## Table of calculated defect formation energy and maximum shift of a host atom for point defects in crystals that contain indium

The following table contains 10 point defects in crystals that contain indium. For each, the defect formation energy and maximum shift of a host atom were computed with MACE-MPA-0+D3(BJ) in MACE.

| crystal | crystal structure | defect | defect formation energy (eV) | max. shift of a host atom (Å) |
|---|---|---|---|---|
| InSb | zinc blende | Sb vacancy, cell of 31 atoms | 1.353 | 0.7 |
| Ga3In3Sb2As4 | Cm | In-on-Ga antisite (next to 3 As and 1 Sb), cell of 24 atoms | 0.154 | 0.1 |
| Ga2InP3 | P6_3mc | In vacancy, cell of 35 atoms | 2.570 | 0.4 |
| ScInO3 | R32 | Sc vacancy, cell of 39 atoms | 12.898 | 0.2 |
| Al2InP3 | P3m1 | P vacancy (next to 1 Al and 3 In), −2.4% biaxial strain in the (0001) plane, cell of 23 atoms | 1.091 | 0.4 |
| AlInO3 | R3c | O interstitial, cell of 41 atoms | 2.434 | 0.5 |
| Sc2AlInO6 | R3 | Sc interstitial, cell of 41 atoms | 0.207 | 0.6 |
| In5Sb2P3 | Cm | In vacancy (site 4 of 5), cell of 29 atoms | 1.437 | 0.6 |
| Ga2In3As5 | R3m | Ga vacancy (site 2 of 2), cell of 39 atoms | 2.096 | 0.5 |
| Ga3InSe3S | P3m1 | Se-on-S antisite, cell of 32 atoms | 0.091 | 0.0 |

Of the crystals in the table, the Sc vacancy in ScInO3 has the highest defect formation energy at 12.898 eV, and the Se-on-S antisite in Ga3InSe3S the lowest at 0.091 eV. In this table, the defect formation energy shows no clear dependence on the maximum shift of a host atom. The mean defect formation energy is 5.180 eV for the 3 crystals that contain oxygen and 1.256 eV for all other crystals in the table.

The defects are neutral, and each energy is referenced to the pure elements as the source or sink of the exchanged atoms.